# Computed elastic constant C11, bulk modulus and elastic constant C13 of selected crystals that contain gallium

For this report I calculated the elastic constant C11, bulk modulus and elastic constant C13 of 9 crystals that contain gallium, using PBE in the unnamed code, and the results are gathered in the table below.

```
crystal            C11 (GPa)  bulk modulus (GPa)  C13 (GPa)
GaAlAs2 (R3m)          125.1                  64       29.9
Sc3Ga5N8 (P3m1)        260.7                 152       99.3
ScGa2N3 (P6_3mc)       267.3                 154       96.2
Al5GaAs6 (P31m)        123.2                  66       30.2
Ga2InAs2N (P3m1)        75.6                  64       40.6
Sc3Ga2N5 (I4/mmm)      374.9                 196      141.4
ScAlGa2N4 (P-42m)      227.4                 164      133.0
AlGaAg2Te4 (I-4)        56.8                  42       34.6
Ga7Sb3AsP3 (R3)        115.5                  59       26.5
```

Broadly speaking, the bulk modulus and the elastic constant C11 rise together, though there are some exceptions. Al5GaAs6 goes against this. Its bulk modulus is higher than that of GaAlAs2 (66 GPa against 64 GPa), yet its elastic constant C11 is lower (123.2 GPa against 125.1 GPa). Sc3Ga2N5 comes out with the highest elastic constant C11 in the table, 374.9 GPa, whilst AlGaAg2Te4 has the lowest elastic constant C11, 56.8 GPa. This type of calculation does not establish that every crystal listed can be made. Some of them exist only on paper.